With LDA in GPAW 26.7.0, the band gap and effective electron mass were calculated for 11 crystals of three elements. The table collects the results. The geometries come from an earlier relaxation with HSE06. The column for mean atomic mass comes straight from the formula of each crystal, not from the calculations.

```
crystal                mean atomic mass (u)  band gap (eV)  electron mass (mₑ)
MgPbP2 (I-42d)                        73.36           0.35                0.05
Al2AsP (P2_1/m)                       39.96           0.40                0.19
BaW2S6 (C2/m)                         77.49           0.49                0.57
NbCoSi (half-Heusler)                 59.97           0.83                0.20
Ge3Se5O (P1)                          69.86           0.95                0.55
NbCoGe (half-Heusler)                 74.82           1.07                0.23
Ge3Se4O2 (P1)                         62.86           1.20                0.33
Mg2TeS (Cm)                           52.07           1.76                0.23
BaTiO3 (Amm2)                         46.64           2.31                0.79
GaBN2 (P-4m2)                         27.14           3.11                0.45
SiC2N4 (Pn-3m)                        15.45           4.22                1.17
```

Sorting by band gap brings out a trend: the effective electron mass is mostly larger where the band gap is larger, even if not in every case. Not every pair follows this. Mg2TeS has a larger band gap than BaW2S6, 1.76 eV against 0.49 eV, yet its effective electron mass is smaller: 0.23 mₑ against 0.57 mₑ. At the top end of the effective electron mass range stands SiC2N4 with 1.17 mₑ. The bottom end is MgPbP2 with 0.05 mₑ.

Measured band gaps are usually larger than those calculated with LDA.